**Point defects in crystals that contain cobalt: maximum atomic spin moment, density of states near the Fermi level and distance to the site's neighbours**

All of the numbers in the following table come from calculations with PBE, run in VASP. They give the maximum atomic spin moment, density of states near the Fermi level and distance to the site's neighbours of 10 point defects in crystals that contain cobalt.

| crystal | crystal structure | defect | max. spin moment of an atom (μB) | DOS within 0.4 eV of the Fermi level (states/eV per atom) | mean distance to neighbours (Å) |
|---|---|---|---|---|---|
| TaNbCo4 | P-3m1 | 16.7% Zr | 0.878 | 1.5 | 2.85 |
| CoIr | P4/nmm | 6.25% Mn | 3.145 | 1.2 | 2.70 |
| Co3Cu | P-6m2 | 8.33% Ni | 1.648 | 1.0 | 2.48 |
| AlFeCo2 | Heusler | Mn-doped, cell of 32 atoms | 2.944 | 0.4 | 2.49 |
| Al2CoCu | P4/mmm | 12.5% Ru | 0.638 | 0.4 | 2.53 |
| Co | fcc | 12.5% Ru | 1.859 | 1.4 | 2.52 |
| Fe2Co3Ni3 | P-4m2 | 16.7% Pd | 2.850 | 0.9 | 2.56 |
| TiCrCo4 | F-43m | Zr-doped, cell of 24 atoms | 2.742 | 1.4 | 2.83 |
| SrCo2As2 | I4/mmm | 25% Si | 0.590 | 0.7 | 2.26 |
| YCo4Si | P-6m2 | 25% Bi | 1.512 | 1.2 | 2.58 |

There is a clear trend between the distance to the site's neighbours and the density of states near the Fermi level. On the whole, the crystals with a larger distance to the site's neighbours also show a higher density of states near the Fermi level. An exception can be found in Al2CoCu with 12.5% Ru and Co3Cu with 8.33% Ni. With 2.53 Å, Al2CoCu with 12.5% Ru has a larger distance to the site's neighbours than Co3Cu with 8.33% Ni with 2.48 Å, yet its density of states near the Fermi level (0.4 states/eV per atom) is lower than the density of states near the Fermi level of Co3Cu with 8.33% Ni (1.0 states/eV per atom). Two crystals can be alike in one property and quite different in another. Al2CoCu with 12.5% Ru and Co with 12.5% Ru have nearly the same distance to the site's neighbours, 2.53 Å and 2.52 Å, but their density of states near the Fermi level differs clearly, at 0.4 states/eV per atom and 1.4 states/eV per atom.